Crystals that contain platinum: mean nearest-neighbour distances

The table below lists the mean nearest-neighbour distances of 14 crystals that contain platinum, calculated with PBE+D3(BJ) in VASP 6.6.1. The mean atomic mass follows from the formula alone and was not calculated.

```
crystal            mean nearest-neighbour distance (Å)  mean atomic mass (u)
CdPtCl6 (R-3m)                                   2.382                  65.0
TiPt2S6 (P-3m1)                                  2.401                  70.0
TiPtSe2S2 (Pm)                                   2.405                  77.5
PtSiTeSe2S (Cm)                                  2.440                  90.1
TiPt2Se4S2 (Cm)                                  2.440                  90.9
Pt2TeSeS2 (P3m1)                                 2.495                 110.1
Pt3TeSe4S (Cm)                                   2.502                 117.9
Pt4SnSe10 (C2/m)                                 2.535                 112.6
TaPt3Se8 (P2/m)                                  2.536                 116.5
ZrPtSe4 (P2/m)                                   2.583                 100.4
NbPtTe2Se2 (Pm)                                  2.631                 116.9
ZrPt2Te5Se (P3m1)                                2.718                 133.2
PtTe (NiAs type)                                 2.798                 161.3
PtSb2 (I4/mmm)                                   2.880                 146.2
```

CdPtCl6 shows the smallest mean nearest-neighbour distance (2.382 Å), and PtSb2 the largest (2.880 Å). On the whole, the mean atomic mass follows the mean nearest-neighbour distance: where the mean nearest-neighbour distance is larger, the mean atomic mass is usually higher too. One departure from the trend: ZrPtSe4 has a larger mean nearest-neighbour distance than Pt3TeSe4S (2.583 Å versus 2.502 Å), while its mean atomic mass is lower (100.4 u versus 117.9 u).